Calculated band gap and electron affinity of films with (010) faces

Each row of the table below is one of 12 films with (010) faces. The columns give the band gap and electron affinity, which we calculated with PBE in VASP 6.6.1.

```
crystal         crystal structure                   film  band gap (eV)  electron affinity (eV)
Y3Sc2InN6(010)                  –  7 Å, Y at the surface           0.78                    2.51
Mg2ZnO3(010)                 Immm                  8.6 Å           2.38                    2.65
Sc3AlN4(010)                 C2/m                  4.7 Å           0.45                    3.17
Mg2CdO3(010)                 Immm                  4.5 Å           1.66                    3.41
Sb4Te5Se(010)                  Cm                  4.2 Å           1.49                    3.52
AlIn3P4(010)                   Cm                  4.1 Å           1.95                    3.61
YIn2N3(010)                  Immm                  9.7 Å           0.35                    3.71
Al4As3P(010)                   Cm                  4.0 Å           2.01                    3.72
Si2Ge2SnC(010)                 Cm                  7.4 Å           0.27                    4.28
Al6As5P(010)                   Cm                  6.0 Å           0.40                    5.04
TiSnO4(010)                  Cmmm                  6.7 Å           2.24                    5.24
SiGeO4(010)                    Cc                 13.3 Å           1.33                    5.46
```

In this set of crystals, the band gap told us little about the electron affinity. We saw no clear pattern between them.